Crystals that contain oxygen compared by elastic constant C44, volume per atom and elastic constant C12

Each row is one of 9 crystals that contain oxygen. The columns give elastic constant C44, volume per atom and elastic constant C12. Every value was calculated with SevenNet-l3i5, using SevenNet.

| crystal | C44 (GPa) | volume per atom (Å³) | C12 (GPa) |
|---|---|---|---|
| La2O3 (P-4m2) | 23.1 | 18.80 | 77 |
| ZnCoTeO (R3m) | 4.2 | 16.21 | 80 |
| ZnCdCuO3 (P3m1) | 12.2 | 13.64 | 102 |
| MgPbSb4O12 (P-31m) | 38.7 | 13.68 | 109 |
| BaSrRu2O6 (P4/mmm) | 63.0 | 13.03 | 123 |
| BaRuO3 (cubic perovskite) | 71.5 | 13.42 | 124 |
| ScAlO3 (R3) | 64.0 | 10.64 | 131 |
| LuGaIn2O6 (R3) | 63.2 | 12.51 | 141 |
| LaAlO3 (cubic perovskite) | 140.4 | 11.07 | 142 |

The elastic constant C44 and the elastic constant C12 tend to rise together. Crystals with a higher elastic constant C44 mostly have a higher elastic constant C12. The trend fails for BaRuO3 and LuGaIn2O6. By elastic constant C44, BaRuO3 is ahead: 71.5 GPa against 63.2 GPa. By elastic constant C12, the result is lower for BaRuO3: 124 GPa against 141 GPa. For elastic constant C44, LaAlO3 leads with 140.4 GPa. ZnCoTeO comes last with 4.2 GPa.